**Calculated distance to the site's neighbours, substitution energy and change in volume per atom of germanium-doped crystals**

For 10 germanium-doped crystals, the distance to the site's neighbours, substitution energy and change in volume per atom given here were calculated with PET-MAD-S 1.6, using UPET 0.3.1.

```
crystal     crystal structure                                                               defect  mean distance to neighbours (Å)  substitution energy (eV)  change in volume (%)
LaGa2PtIr                Cmme                                           Ge-doped, cell of 30 atoms                            2.483                     -0.24                -0.233
SrAuSi3                  I4mm                                           Ge-doped, cell of 25 atoms                            2.631                      0.02                 0.956
HfTiSi2                Pmn2_1                                           Ge-doped, cell of 32 atoms                            2.663                      0.37                 0.440
Al2Ga               CdI2 type                                           Ge-doped, cell of 27 atoms                            2.860                      0.42                 0.307
Ga4In2Sb5P                 Pm                                           Ge-doped, cell of 24 atoms                            2.474                      0.44                -2.192
GaInN2                     Cm                                           Ge-doped, cell of 36 atoms                            1.915                      0.54                -0.160
HfPtSi2                Pmn2_1                                           Ge-doped, cell of 32 atoms                            2.710                      0.55                 0.683
AlRu                   P4/mmm  Ge-doped, −2.4% biaxial strain in the (001) plane, cell of 32 atoms                            2.534                      0.63                -0.120
InAg3              Cu3Au type                                           Ge-doped, cell of 32 atoms                            2.936                      0.76                -0.577
GaInSbAs                  R3m                                           Ge-doped, cell of 28 atoms                            2.615                      1.11                 0.898
```

For the crystals listed, the distance to the site's neighbours and the substitution energy appear to be unrelated in any clear way. The 4 crystals that contain indium have a mean substitution energy of 0.71 eV, and the others one of 0.29 eV.